Crystals of space group P-6m2: bulk modulus, elastic constant C11 and formation energy

This page collects calculated bulk modulus, elastic constant C11 and formation energy for 15 crystals of space group P-6m2. The calculations used MACE-MPA-0 as implemented in MACE 0.3.16.

| crystal | bulk modulus (GPa) | C11 (GPa) | formation energy (eV/atom) |
|---|---|---|---|
| Na2SrSnO4 | 61.63 | 79 | -1.87 |
| Ge3Pb | 47.48 | 80 | 0.16 |
| Gd2Se2S | 60.67 | 103 | -1.76 |
| Ni3AgBi | 94.50 | 123 | 0.31 |
| CaPbO2 | 96.24 | 140 | -1.97 |
| GaCuO2 | 144.14 | 149 | -1.05 |
| LaNi4Au | 122.13 | 168 | -0.29 |
| Al3Ni2Cu3 | 129.52 | 211 | -0.29 |
| ScHf4AlN2 | 129.74 | 251 | -1.02 |
| Co2NiRu | 214.21 | 383 | 0.13 |
| RuMoCN | 287.92 | 411 | 0.21 |
| Ru6WMo | 323.30 | 539 | -0.07 |
| HfTi5N6 | 265.35 | 548 | -1.72 |
| Nb4WC2N3 | 392.08 | 643 | -0.68 |
| TaW4C5 | 456.21 | 764 | -0.15 |

The bulk modulus is highest for TaW4C5 and lowest for Ge3Pb, with values of 456.21 GPa and 47.48 GPa. Crystals with a higher bulk modulus mostly have a higher elastic constant C11 as well. An exception appears with GaCuO2, whose bulk modulus of 144.14 GPa exceeds that of Al3Ni2Cu3 (129.52 GPa). Its elastic constant C11, 149 GPa, is nevertheless lower than that of Al3Ni2Cu3, 211 GPa. Crystals that contain tungsten (3 of them) average 390.53 GPa in bulk modulus, compared with 137.79 GPa for the remaining entries.